## Table of volume per atom and density for crystals that contain caesium

For 7 crystals that contain caesium, the table gives the volume per atom and density as calculated with PBE in VASP. The mean atomic mass needs no calculation, since the formula fixes it.

| crystal | structure | mean atomic mass (u) | volume per atom (Å³) | density (g/cm³) |
|---|---|---|---|---|
| Cs4Ti | P-43m | 115.90 | 98.5 | 1.95 |
| CsTl | wurtzite | 168.64 | 83.9 | 3.34 |
| CsBa | P4/mmm | 135.12 | 82.6 | 2.72 |
| CsCu | WC type | 98.23 | 51.1 | 3.19 |
| Cs3S | I4/mmm | 107.70 | 45.2 | 3.96 |
| CsSe2 | cubic Laves | 96.95 | 29.4 | 5.48 |
| CsNi3 | Cu3Au type | 77.25 | 16.9 | 7.57 |

Crystals with a larger volume per atom mostly have a lower density. The tendency does not hold for CsTl and CsBa. With 83.9 Å³ against 82.6 Å³, CsTl has the larger volume per atom, yet its density (3.34 g/cm³) is higher than that of CsBa (2.72 g/cm³).

Heavier atoms explain why CsTl beats CsBa in density despite a larger volume per atom. The mean atomic masses are 168.64 u for CsTl and 135.12 u for CsBa. CsNi3 shows the highest density in the table, at 7.57 g/cm³, while Cs4Ti has the lowest, at 1.95 g/cm³.